Films that contain carbon and their computed density of states near the Fermi level, surface energy and work function

The table below lists density of states near the Fermi level, surface energy and work function for 8 films that contain carbon, all calculated with PBE in VASP 6.6.1.

\begin{tabular}{lrrrrr}
\hline
crystal & crystal structure & film & DOS within 0.2 eV of the Fermi level (states/eV per atom) & surface energy (J/m²) & work function (eV) \\
\hline
Ti2AlC(11-20) & P6\_3/mmc & 7.7 Å & 0.839 & 2.43 & 3.192 \\
ZrTa5C6(100) & C2/m & 4.8 Å & 0.674 & 3.61 & 4.170 \\
Zr2CN(11-20) & R-3m & 6.6 Å & 0.517 & 2.92 & 3.213 \\
HfTa2Mo2C5(110) & C2/m & 8.9 Å & 0.420 & 2.87 & 3.956 \\
Ti4CN3(110) & P4/mmm & 6.4 Å & 0.353 & 1.29 & 3.130 \\
Hf3CN2(110) & I4/mmm & 6.9 Å & 0.232 & 1.56 & 2.611 \\
Zr3Ti2C5(010) & C2/m & 6.9 Å & 0.207 & 1.53 & 3.972 \\
ZrTa2C3(010) & Immm & 9.1 Å & 0.204 & 1.44 & 3.370 \\
\hline
\end{tabular}

At one end of the surface energy range we find ZrTa5C6(100) with 3.61 J/m², and at the other end Ti4CN3(110) with 1.29 J/m². The density of states near the Fermi level and the surface energy move in the same direction for most of these crystals, with a higher density of states near the Fermi level generally meaning a higher surface energy. The tendency does not hold for Ti2AlC(11-20) compared with Zr2CN(11-20). Although the density of states near the Fermi level of Ti2AlC(11-20) is higher, at 0.839 states/eV per atom against 0.517 states/eV per atom, its surface energy of 2.43 J/m² is lower than the 2.92 J/m² of Zr2CN(11-20). The same thing happens with Ti4CN3(110) and Zr3Ti2C5(010). Here Ti4CN3(110) has the higher density of states near the Fermi level, 0.353 states/eV per atom against 0.207 states/eV per atom, yet its surface energy is lower: 1.29 J/m² for Ti4CN3(110) and 1.53 J/m² for Zr3Ti2C5(010).